### Volume per atom, minimum direct gap and formation energy across crystals that contain oxygen

Using VASP 6.6.1 with PBE+D3(BJ), we calculated the volume per atom, minimum direct gap and formation energy of 11 crystals that contain oxygen. The table summarises these values. Unlike the other columns, the mean atomic mass needs no calculation of the crystal. The formula fixes it.

| crystal | volume per atom (Å³) | mean atomic mass (u) | minimum direct gap (eV) | formation energy (eV/atom) |
|---|---|---|---|---|
| CdH2O2 (P-3m1) | 10.020 | 29 | 2.0 | -1.0738 |
| Zn3CdSn2O6 (Pmm2) | 15.734 | 53 | 0.4 | -1.0991 |
| ZnSn5O6 (Cm) | 17.285 | 63 | 1.3 | -1.3026 |
| MgO (P4/nmm) | 14.815 | 20 | 1.8 | -2.3347 |
| NbAsO4 (Pmn2_1) | 14.846 | 39 | 2.6 | -1.9373 |
| ZnO (P4_2/mnm) | 12.700 | 41 | 0.8 | -1.4140 |
| MgSeO (R3) | 14.624 | 40 | 1.5 | -1.4323 |
| GaAgH4O4 (P2/m) | 9.161 | 25 | 1.0 | -1.0031 |
| CdSnO2 (P2_1/m) | 17.190 | 66 | 1.0 | -1.1405 |
| HfZnAl2O6 (P-3m1) | 11.264 | 39 | 1.2 | -2.6904 |
| HgSO4 (F-43m) | 25.346 | 49 | 1.8 | -0.8626 |

The formation energy ranges from -2.6904 eV/atom for HfZnAl2O6 up to -0.8626 eV/atom for HgSO4. The formation energy does not follow the mean atomic mass in any clear way across this table. The 3 crystals that contain cadmium have a mean formation energy of -1.1045 eV/atom, while the others have a mean of -1.6221 eV/atom.

Whether every one of these crystals can be made is not something these calculations can answer. Some exist only as calculated structures.